Calculated maximum shift of a host atom, gap between filled and empty levels and defect formation energy of point defects in crystals that contain zinc

The values in the table are not measured but calculated: maximum shift of a host atom, gap between filled and empty levels and defect formation energy for 8 point defects in crystals that contain zinc, obtained with r2SCAN in the unnamed plane-wave code.

```
crystal,crystal structure,defect,max. shift of a host atom (Å),gap between filled and empty levels (eV),defect formation energy (eV)
Zn2Cd3Te3S2,R3m,"S-on-Te antisite (next to 4 Cd), cell of 30 atoms",0.485,0.62,-0.868
Zn5CdO6,P3m1,"Li interstitial, cell of 37 atoms",0.211,0.00,-0.287
Zn3CdSn2O8,Pm,"O interstitial, cell of 29 atoms",0.676,1.34,1.507
Zn7Te4S3,Imm2,"S vacancy (site 1 of 2), cell of 27 atoms",0.801,1.08,3.856
MgZn5S6,Cm,"S vacancy (site 4 of 6), cell of 35 atoms",0.554,2.60,4.177
MgZnCd2S4,P3m1,"S vacancy (next to 1 Mg and 3 Zn), cell of 31 atoms",0.769,1.57,4.275
Zn2BiSbO6,R-3,"Zn vacancy, cell of 39 atoms",0.343,0.00,4.859
HfZn2SnO6,R3,"Hf vacancy, cell of 39 atoms",0.488,0.00,17.089
```

If we order the crystals by maximum shift of a host atom, the gap between filled and empty levels mostly increases along the list as well. Not every pair follows this. Although the S vacancy in Zn7Te4S3 has a larger maximum shift of a host atom than the S vacancy in MgZn5S6 (0.801 Å against 0.554 Å), its gap between filled and empty levels is smaller (1.08 eV against 2.60 eV). Averaged over the 4 crystals that contain sulfur, the maximum shift of a host atom is 0.652 Å, against 0.429 Å for the remaining crystals. Of the crystals in the table, the S vacancy in Zn7Te4S3 has the largest maximum shift of a host atom, 0.801 Å, and the Li interstitial in Zn5CdO6 the smallest, 0.211 Å. The defects are neutral, and their energies are for atoms exchanged with the pure elements.